# A table of distance to the site's neighbours and change in volume per atom for point defects in crystals that contain molybdenum

I calculated the distance to the site's neighbours and change in volume per atom of 11 point defects in crystals that contain molybdenum with r2SCAN. The program used was the unnamed code. The results are collected in the table.

| crystal | crystal structure | defect | mean distance to neighbours (Å) | change in volume (%) |
|---|---|---|---|---|
| MgMoN2 | P6_3/mmc | V-doped, cell of 32 atoms | 2.0800 | -0.712 |
| MoP | WC type | Nb-doped, cell of 36 atoms | 2.4829 | 0.556 |
| MoB2 | R-3m | W-doped, cell of 24 atoms | 2.3370 | 0.010 |
| BaMoO4 | I4_1/a | Na-doped, cell of 24 atoms | 2.7052 | -3.119 |
| TiAlMo2C2 | P6_3/mmc | 6.25% V | 2.0338 | -0.381 |
| Mo3B2 | P4/mbm | Cr-doped, cell of 30 atoms | 2.5832 | -1.232 |
| Mo | bcc | Rh-doped, cell of 32 atoms | 2.7652 | -0.372 |
| WMoSi2Ge2 | Amm2 | Zr-doped, cell of 36 atoms | 2.7205 | 1.713 |
| WMo | CsCl type | 6.25% Pb | 2.8432 | 1.360 |
| VMoN2 | P-6m2 | Ta-doped, cell of 36 atoms | 2.1320 | 1.446 |
| MoN | P6_3/mmc | 6.25% Zn | 2.2509 | 0.103 |

Knowing the distance to the site's neighbours of a crystal in this table does not help much to guess its change in volume per atom. Among these crystals, the distance to the site's neighbours is largest for WMo with 6.25% Pb, with 2.8432 Å. It is smallest for TiAlMo2C2 with 6.25% V, with 2.0338 Å.

The distance to the site's neighbours of Na-doped BaMoO4 (2.7052 Å) is almost equal to that of Zr-doped WMoSi2Ge2 (2.7205 Å). Yet the change in volume per atom differs clearly, with -3.119 % for Na-doped BaMoO4 and 1.713 % for Zr-doped WMoSi2Ge2. A mean distance to the site's neighbours of 2.1543 Å is found for the 3 crystals that contain nitrogen. The remaining crystals give a mean of 2.5589 Å.